## Calculated distance to the site's neighbours, change in volume per atom and maximum gap near the Fermi level for point defects in crystals that contain lead

Below are 11 point defects in crystals that contain lead. For each one, the table shows the distance to the site's neighbours, change in volume per atom and maximum gap near the Fermi level that come out of our r2SCAN calculations in VASP.

| crystal | crystal structure | defect | mean distance to neighbours (Å) | change in volume (%) | max. gap near the Fermi level (eV) |
|---|---|---|---|---|---|
| Pb7SeS6 | R-3m | 5.56% Br | 3.2122 | 1.30 | 0.699 |
| SnPbTeSe | R3m | 25% Cl | 3.1532 | 1.98 | 0.492 |
| PbS | rock salt | Au-doped, cell of 32 atoms | 3.0122 | -0.10 | 0.723 |
| Pb4Se3S | P4/mmm | 6.25% Au | 2.9940 | -1.01 | 0.631 |
| Pb6Te2Se3S | P3m1 | Sb-doped, cell of 36 atoms | 2.9628 | -0.28 | 0.517 |
| PbSe | rock salt | P-doped, cell of 32 atoms | 2.9568 | -1.31 | 0.482 |
| PbSbS2Br | C2/m | As-doped, cell of 30 atoms | 2.8423 | 0.32 | 0.963 |
| ScTaPb2O6 | Pmm2 | 8.33% Cl | 2.7372 | 11.75 | 2.972 |
| Pb5Se4S | R-3m | Al-doped, cell of 30 atoms | 2.6632 | -2.28 | 0.886 |
| ZrTiPb2O6 | P4mm | In-doped, cell of 30 atoms | 2.2969 | -0.09 | 0.856 |
| Si2PbC3 | P3m1 | Ga-doped, cell of 36 atoms | 2.0795 | 0.90 | 0.365 |

The maximum gap near the Fermi level runs from 0.365 eV for Ga-doped Si2PbC3 up to 2.972 eV for ScTaPb2O6 with 8.33% Cl. Knowing the maximum gap near the Fermi level of a crystal here tells us little about its distance to the site's neighbours.